This exercise uses 11 crystals of three elements. Their minimum direct gap, effective electron mass and effective hole mass come from calculations with TPSS in VASP. The structures used here come from an earlier relaxation with PBEsol.

```
crystal            minimum direct gap (eV)  electron mass (mₑ)  hole mass (mₑ)
ZnCdSe2 (P3m1)                       0.977                 0.1             0.3
ZnCdTe2 (P3m1)                       1.030                 0.1             0.2
AgBiO2 (C2/m)                        1.943                 0.4             1.6
SnTeO4 (Cmmm)                        1.859                 0.4             0.6
Ga4As3P (Pmm2)                       0.947                 0.1             0.1
PbS2O5 (P2_1/c)                      3.889                 1.6             1.5
MgMoO4 (I4_1/amd)                    3.799                 1.6             3.8
Li3SbO4 (Pmn2_1)                     2.936                 0.5             1.2
YPO4 (P6_222)                        5.923                 0.6             3.1
Zr3Hf2O10 (R-3m)                     3.842                 0.9             0.7
Sc2GaN3 (I4/mmm)                     0.505                 0.2             0.3
```

Crystals with a larger effective electron mass mostly have a larger minimum direct gap as well. MgMoO4 has a larger effective electron mass than YPO4 (1.6 mₑ against 0.6 mₑ). Yet its minimum direct gap is smaller: 3.799 eV against 5.923 eV. Take the 7 crystals that contain oxygen. Their effective electron mass is 0.9 mₑ on average. The remaining crystals average 0.1 mₑ.